**Calculated mean nearest-neighbour distance and surface energy of films that contain zinc**

Values of mean nearest-neighbour distance and surface energy were computed with MACE-MPA-0+D3(BJ) in MACE for 14 films that contain zinc. They are listed below.

```
crystal	crystal structure	film	mean nearest-neighbour distance (Å)	surface energy (J/m²)
ZnSn2O5(001)	Cmcm	15.4 Å	2.0078	1.70
MgZnO2(010)	Pmc2_1	11.2 Å	1.9467	1.56
ZnO(10-10)	wurtzite	11.2 Å	1.9436	1.21
MgZnCdO3(11-20)	P3m1	8.4 Å	1.9791	1.15
Mg4ZnO5(110)	I4/mmm	4.2 Å	2.1119	1.12
Mg3Zn2O5(110)	I4/mmm	4.2 Å	2.1185	1.09
ZnCdO2(11-20)	P3m1	5.2 Å	1.9869	0.94
ZnSe2(110)	Pa-3	8.8 Å	2.4449	0.56
ZnSe(110)	zinc blende	8.0 Å	2.4169	0.55
Zn4CdTeSe4(100)	Imm2	8.2 Å	2.4649	0.46
MgZnPI(11-20)	P3m1	4.3 Å	2.3755	0.43
Zn2CdSe3(10-10)	P6_3mc	10.6 Å	2.4689	0.43
MgZnCdTe3(10-10)	P6_3mc	11.6 Å	2.7119	0.34
ZnHg4Te5(100)	I-4m2	4.6 Å	2.7328	0.26
```

For most crystals in the table, a larger mean nearest-neighbour distance corresponds to a lower surface energy. This does not hold for ZnSn2O5(001) and ZnO(10-10): ZnSn2O5(001) has the larger mean nearest-neighbour distance of the two, 2.0078 Å compared with 1.9436 Å, while its surface energy of 1.70 J/m² is higher than the 1.21 J/m² of ZnO(10-10).

Mg4ZnO5(110) and ZnCdO2(11-20) also deviate from the trend: Mg4ZnO5(110) has the larger mean nearest-neighbour distance (2.1119 Å against 1.9869 Å), but its surface energy is higher (1.12 J/m² against 0.94 J/m²). Of the crystals in the table, 7 contain oxygen. Their mean surface energy is 1.25 J/m², while that of the others is 0.43 J/m². ZnSn2O5(001) and ZnCdO2(11-20) have nearly the same mean nearest-neighbour distance (2.0078 Å and 1.9869 Å) but clearly different surface energies (1.70 J/m² and 0.94 J/m²). With 1.70 J/m², ZnSn2O5(001) has the highest surface energy in the table, while ZnHg4Te5(100) has the lowest, 0.26 J/m².